For each of 14 crystals with the cubic perovskite structure, the table gives the lattice parameter a, elastic constant C12 and elastic constant C11 as calculated with PET-OMAD-S in UPET.

| crystal | a (Å) | C12 (GPa) | C11 (GPa) |
|---|---|---|---|
| BaTaO3 | 4.0747 | 99.60 | 377.76 |
| SnPbO3 | 4.0738 | 92.46 | 282.85 |
| SrTaO3 | 4.0176 | 85.13 | 395.40 |
| PbZrO3 | 4.1396 | 82.37 | 313.40 |
| CaSnO3 | 4.0195 | 79.30 | 313.00 |
| SrSnO3 | 4.0588 | 78.01 | 302.17 |
| SrHfO3 | 4.0966 | 74.99 | 355.18 |
| YAlRh3 | 4.4521 | 53.29 | 294.90 |
| MgTlH3 | 3.9745 | 26.92 | 68.86 |
| CsCaH3 | 4.5389 | 8.57 | 54.03 |
| RbGeI3 | 5.8106 | 4.74 | 49.67 |
| CsGeI3 | 5.8316 | 4.13 | 48.37 |
| CsPbI3 | 6.2429 | 3.47 | 42.30 |
| CsSnI3 | 6.1194 | 0.38 | 40.52 |

- CsPbI3 has the largest lattice parameter a in the table, 6.2429 Å. The smallest is that of MgTlH3, 3.9745 Å.
- The table shows a broad inverse relation between lattice parameter a and elastic constant C12: a larger lattice parameter a usually accompanies a lower elastic constant C12.
- A deviation: BaTaO3 has lattice parameter a 4.0747 Å and elastic constant C12 99.60 GPa, while MgTlH3 has lattice parameter a 3.9745 Å and elastic constant C12 26.92 GPa. Although the lattice parameter a of BaTaO3 is larger, its elastic constant C12 is higher.